We consider 18 point defects in crystals that contain titanium. Their change in volume per atom and substitution energy were calculated at the PET-OMat-S level with UPET 0.3.1 and are listed in the table.

| crystal | crystal structure | defect | change in volume (%) | substitution energy (eV) |
|---|---|---|---|---|
| HfTiS4 | Cmmm | V-doped, cell of 24 atoms | -2.99 | 2.35 |
| TiZn3AgP4 | P-43m | C-doped, cell of 36 atoms | -2.43 | 2.89 |
| Ti3Al | P6_3/mmc | Fe-doped, cell of 24 atoms | -1.33 | 1.58 |
| ZrTiN2 | R-3m | Nb-doped, cell of 28 atoms | -0.71 | 1.43 |
| TiAu2 | I4/mmm | Pd-doped, cell of 27 atoms | -0.54 | -0.50 |
| TiNb3Al2C2 | P3m1 | N-doped, cell of 32 atoms | -0.52 | -1.46 |
| TiTaSi4 | F222 | Mo-doped, cell of 36 atoms | -0.40 | 0.32 |
| TiNbC2 | R-3m | N-doped, cell of 28 atoms | -0.26 | -1.38 |
| TiNb2MoN4 | P-3m1 | W-doped, cell of 32 atoms | 0.05 | 2.38 |
| TiAl2 | I4_1/amd | Ta-doped, cell of 24 atoms | 0.15 | 0.56 |
| Ti3GeC2 | P6_3/mmc | Nb-doped, cell of 48 atoms | 0.41 | 0.48 |
| TiN | I4/mmm | Nb-doped, +2.25% biaxial strain in the (001) plane, cell of 32 atoms | 0.52 | 1.58 |
| TiCo3 | Cu3Au type | Nb-doped, cell of 32 atoms | 0.84 | 0.49 |
| Ti2Sn | P6_3/mmc | Zr-doped, cell of 36 atoms | 0.91 | -0.25 |
| Ti6Ni16Ge7 | Fm-3m | Hf-doped, cell of 29 atoms | 0.93 | -0.44 |
| TiO2 | I4_1/amd | Pt-doped, cell of 30 atoms | 1.06 | 8.56 |
| Ti2GeC | P6_3/mmc | Sc-doped, cell of 32 atoms | 1.40 | 0.39 |
| TiSnPb2O6 | P4mm | Bi-doped, cell of 40 atoms | 3.01 | 1.99 |

Among these crystals, Bi-doped TiSnPb2O6 has the largest change in volume per atom, 3.01 %, and V-doped HfTiS4 the smallest, -2.99 %. Sorting the crystals by substitution energy does not bring any clear order into their changes in volume per atom. Although the substitution energy of V-doped HfTiS4 (2.35 eV) is close to that of W-doped TiNb2MoN4 (2.38 eV), their changes in volume per atom differ clearly, at -2.99 % and 0.05 %. Each defect is neutral, and its energy is defined for atoms exchanged with the pure elements.